For 10 crystals of space group Immm that contain nitrogen we calculated the volume per atom, density of states near the Fermi level and formation energy with r2SCAN in VASP, and the results are in the table below.

```
crystal   volume per atom (Å³)  DOS within 0.2 eV of the Fermi level (states/eV per atom)  formation energy (eV/atom)
ScTi2N3                 10.083                                                       0.35                     -2.0406
ZrW2N3                  10.850                                                       0.44                     -0.5746
Nb3CN2                  10.982                                                       0.34                     -1.0433
Zr3V2N5                 11.187                                                       0.38                     -1.6723
ZrNb2CN2                11.442                                                       0.33                     -1.2693
ZrHf4N5                 11.599                                                       0.28                     -1.9908
Zr4TiN5                 11.618                                                       0.35                     -1.9514
Zr2Hf3N5                11.715                                                       0.29                     -1.9884
Zr4HfN5                 11.954                                                       0.31                     -1.9908
Hf3AlN2                 14.749                                                       0.28                     -0.9936
```

On the whole, the volume per atom and the density of states near the Fermi level move in opposite directions: a larger volume per atom tends to come with a lower density of states near the Fermi level. The trend breaks for Zr4HfN5 and ZrHf4N5. Zr4HfN5 has a volume per atom of 11.954 Å³ and ZrHf4N5 one of 11.599 Å³, yet the density of states near the Fermi level is 0.31 states/eV per atom for Zr4HfN5 and 0.28 states/eV per atom for ZrHf4N5, so higher for Zr4HfN5. Crystals that contain hafnium (4 of them) have a mean volume per atom of 12.504 Å³, compared with 11.027 Å³ for the others. Compare ZrHf4N5 and Zr4TiN5. Their volumes per atom are close, 11.599 Å³ and 11.618 Å³, while their densities of states near the Fermi level are clearly apart, 0.28 states/eV per atom and 0.35 states/eV per atom. Hf3AlN2 comes out with the largest volume per atom, at 14.749 Å³, while ScTi2N3 has the smallest volume per atom, at 10.083 Å³.